A comparison of films that contain germanium by mean nearest-neighbour distance and ionisation energy

I used GPAW with PBEsol to calculate the mean nearest-neighbour distance and ionisation energy for 9 films that contain germanium. The table gives the values I obtained.

```
crystal           crystal structure                    film  mean nearest-neighbour distance (Å)  ionisation energy (eV)
Si2GeN4(010)                 P2_1/m                   7.4 Å                                 1.72                   5.889
ZnGeN2(11-20)                   R3m                   9.5 Å                                 1.86                   5.391
Si2GeC(010)                      Cm                   3.5 Å                                 1.94                   4.937
Ge3Sn3Se4O8(001)                  –  8 Å, Se at the surface                                 2.03                   5.325
Si2Ge5C(11-20)                 P3m1                   7.5 Å                                 2.23                   4.853
ZrPtGe(110)            half-Heusler                  10.8 Å                                 2.59                   4.041
Sc2GeTe2Se2(100)               Imm2                   8.4 Å                                 2.66                   4.548
BaGe3(10-11)               P6_3/mmc                   3.8 Å                                 2.72                   3.697
GeTe(11-20)                     R3m                   4.2 Å                                 2.76                   4.451
```

Crystals with a larger mean nearest-neighbour distance mostly have a lower ionisation energy, though this is a tendency and not a strict rule. I noticed at least one case that does not fit. With 2.03 Å, the mean nearest-neighbour distance of Ge3Sn3Se4O8(001) is larger than the 1.94 Å of Si2GeC(010), but the ionisation energy of Ge3Sn3Se4O8(001) is higher, at 5.325 eV against 4.937 eV.